**Point defects in crystals that contain selenium: computed maximum shift of a host atom and defect formation energy**

We calculated the maximum shift of a host atom and defect formation energy of 13 point defects in crystals that contain selenium. The method was PET-OMat-S+D3(BJ), and the program was UPET 0.3.1. The results are in the table.

| crystal | crystal structure | defect | max. shift of a host atom (Å) | defect formation energy (eV) |
|---|---|---|---|---|
| Mo4TeSe4S3 | Pm | Te-on-Se antisite (site 1 of 4), cell of 24 atoms | 0.051 | 0.821 |
| Sn3SeS5 | P3m1 | Se-on-S antisite (site 1 of 5), cell of 36 atoms | 0.056 | 0.283 |
| Mo2Te2SeS | P3m1 | S vacancy, cell of 23 atoms | 0.131 | 3.728 |
| Mo2SeS3 | P-3m1 | Mo vacancy (next to 3 S and 3 Se), cell of 35 atoms | 0.138 | 5.312 |
| Sn2SeS3 | – | S-on-Sn antisite (next to 4 S and 2 Se), sheet, cell of 36 atoms | 0.141 | 2.539 |
| WMoSe4 | P-3m1 | Se-on-Mo antisite, cell of 36 atoms | 0.171 | 4.502 |
| Cd3Te2Se | P3m1 | Cd vacancy (next to 4 Te), cell of 23 atoms | 0.431 | 2.275 |
| Se | P3_121 | H interstitial, +3% biaxial strain in the (0001) plane, cell of 28 atoms | 0.515 | 0.691 |
| Hf2Sn2Se5S3 | Pm | Se vacancy (site 4 of 5), cell of 23 atoms | 0.569 | 1.985 |
| In4TeSe2S | R3m | S-on-In antisite (site 1 of 4), cell of 32 atoms | 0.666 | 1.840 |
| GaInAg2Se4 | I-4 | Se vacancy, cell of 31 atoms | 0.817 | 2.081 |
| Sb2TeSe2 | R3m | Sb interstitial, +2% biaxial strain in the (0001) plane, cell of 36 atoms | 1.127 | 1.949 |
| Ga3In5Se5S3 | Cm | Ga vacancy (site 1 of 3), cell of 31 atoms | 1.232 | 2.321 |

Maximum shift of a host atom and defect formation energy showed no clear relation in this table. The 3 crystals that contain indium had a mean maximum shift of a host atom of 0.905 Å. The others averaged 0.333 Å. The largest maximum shift of a host atom belonged to the Ga vacancy in Ga3In5Se5S3. It came to 1.232 Å. The smallest belonged to the Te-on-Se antisite in Mo4TeSe4S3, at 0.051 Å.

The defect energies were for neutral defects, with atoms exchanged with the pure elements.